**Table of mean nearest-neighbour distances for crystals that contain tin**

The following data cover 18 crystals that contain tin. Their mean nearest-neighbour distances were calculated with PBEsol, using GPAW 26.7.0. The column of mean atomic mass follows directly from each formula rather than from the calculations.

| crystal | structure | mean atomic mass (u) | mean nearest-neighbour distance (Å) |
|---|---|---|---|
| SiGeSnO6 | P2 | 35.05 | 1.70 |
| SiGe5SnC5 | Pm | 47.50 | 1.93 |
| MgZn2CdSn2O8 | C2/m | 45.21 | 2.02 |
| CaZr2SnO6 | P4/mmm | 43.72 | 2.21 |
| ZrHfSn2O6 | Fm-3m | 60.31 | 2.23 |
| Cu2ZnSnS4 | Pmn2_1 | 54.93 | 2.30 |
| Si3Ge4Sn | Pmm2 | 61.69 | 2.43 |
| Pt10Si2SnPb | Pmmm | 166.63 | 2.54 |
| Ge4SnS5 | Cm | 56.95 | 2.56 |
| Pd3Pt2Ge2Sn3 | P3m1 | 121.08 | 2.59 |
| InNiAuSn | P3m1 | 122.30 | 2.61 |
| Nb3Ge4Sn | Pmm2 | 85.99 | 2.62 |
| CuAg2Sn | I-4m2 | 99.50 | 2.86 |
| Sn2Pb2SeS3 | Pm | 103.37 | 2.87 |
| Sn3TeSeS | P3m1 | 99.13 | 2.95 |
| GeSn2Te2Se | P-3m1 | 107.37 | 2.97 |
| K2HgSnTe4 | I-42m | 113.49 | 2.99 |
| SnPb | CsCl type | 162.95 | 3.31 |

Of the crystals listed, SnPb has the largest mean nearest-neighbour distance (3.31 Å) and SiGeSnO6 the smallest mean nearest-neighbour distance (1.70 Å). The mean nearest-neighbour distances and mean atomic masses broadly rise together: crystals with a larger mean nearest-neighbour distance mostly show a higher mean atomic mass. The tendency does not hold for Sn3TeSeS and Pt10Si2SnPb. Here the crystal with the larger mean nearest-neighbour distance, Sn3TeSeS (2.95 Å against 2.54 Å), has the lower mean atomic mass (99.13 u against 166.63 u). Ge4SnS5 and InNiAuSn have nearly the same mean nearest-neighbour distance (2.56 Å and 2.61 Å) but clearly different mean atomic masses (56.95 u and 122.30 u).